## Surface energy and mean nearest-neighbour distance of films that contain aluminium

Listed here are 6 films that contain aluminium together with their surface energy and mean nearest-neighbour distance, each obtained from a MACE-MPA-0 calculation in MACE.

| crystal | crystal structure | film | surface energy (J/m²) | mean nearest-neighbour distance (Å) |
|---|---|---|---|---|
| Al2NiRh(110) | P4/mmm | 10.4 Å | 1.6 | 2.5009 |
| AlNiCu2(11-20) | R-3m | 6.5 Å | 1.4 | 2.4735 |
| AlGa2In2P5(11-20) | R3m | 6.0 Å | 0.6 | 2.3980 |
| Al3AsP2(010) | Imm2 | 5.9 Å | 0.8 | 2.3418 |
| Al2PN(100) | P-4m2 | 8.9 Å | 1.0 | 2.0398 |
| ZnAlNO(100) | Pca2_1 | 8.2 Å | 1.5 | 1.8376 |

In this table, the mean nearest-neighbour distance and the surface energy show no clear relation to each other.